The numbers in this table are calculated, not measured: effective electron mass and band gap for 7 crystals that contain yttrium, from r2SCAN runs in VASP. All geometries had been relaxed with LDA before this step. For the mean atomic mass, the formula is all we need, so it isn't a result of the calculations.

```
crystal           electron mass (mₑ)  band gap (eV)  mean atomic mass (u)
YAlAsP (R3m)                    0.52           1.57                  55.4
YScIn2N4 (P2/m)                 0.47           2.36                  52.4
YSc3InN5 (Cm)                   0.39           1.10                  40.9
YScAl2N4 (P2/m)                 0.36           1.02                  30.5
YSc2AlN4 (Pmmm)                 0.28           0.58                  32.7
Cs2YAsSe (P-6m2)                0.26           0.33                 101.7
YGaBiN3 (P3m1)                  0.18           0.77                  68.3
```

Roughly speaking, band gap follows effective electron mass: a larger effective electron mass mostly goes with a larger band gap. Compare YAlAsP with YScIn2N4: effective electron mass is 0.52 mₑ and 0.47 mₑ, band gap is 1.57 eV and 2.36 eV. So YAlAsP has the larger effective electron mass but the smaller band gap. The effective electron mass of YAlAsP is largest in the table at 0.52 mₑ, while that of YGaBiN3 is smallest at 0.18 mₑ.